**Volume per atom, band gap and density of states near the Fermi level across crystals that contain scandium**

Here are volume per atom, band gap and density of states near the Fermi level for 8 crystals that contain scandium. None of these are measured. They were calculated with PBEsol in ABINIT 10.8.3.

| crystal | structure | volume per atom (Å³) | band gap (eV) | DOS within 0.2 eV of the Fermi level (states/eV per atom) |
|---|---|---|---|---|
| Sc3GaO | Pm-3m | 15.907 | 0.0 | 0.577 |
| ScHf5 | P-62m | 21.794 | 0.0 | 0.657 |
| ScCd | CsCl type | 21.185 | 0.0 | 1.050 |
| Sc3O | P6_322 | 17.260 | 0.0 | 1.416 |
| ScHfH4 | R-3m | 8.604 | 0.0 | 0.214 |
| ScRuGe | P-62m | 15.796 | 0.0 | 0.333 |
| ScAl3 | Cu3Au type | 16.858 | 0.0 | 0.328 |
| ScZrH4 | R-3m | 8.874 | 0.0 | 0.252 |

Compare density of states near the Fermi level and volume per atom. In most cases, the crystal with the higher density of states near the Fermi level also has the larger volume per atom. Sc3O and ScHf5 are one exception. The density of states near the Fermi level of Sc3O is higher (1.416 states/eV per atom against 0.657 states/eV per atom). But its volume per atom is smaller (17.260 Å³ against 21.794 Å³). The volume per atom ranges from 8.604 Å³ for ScHfH4 to 21.794 Å³ for ScHf5.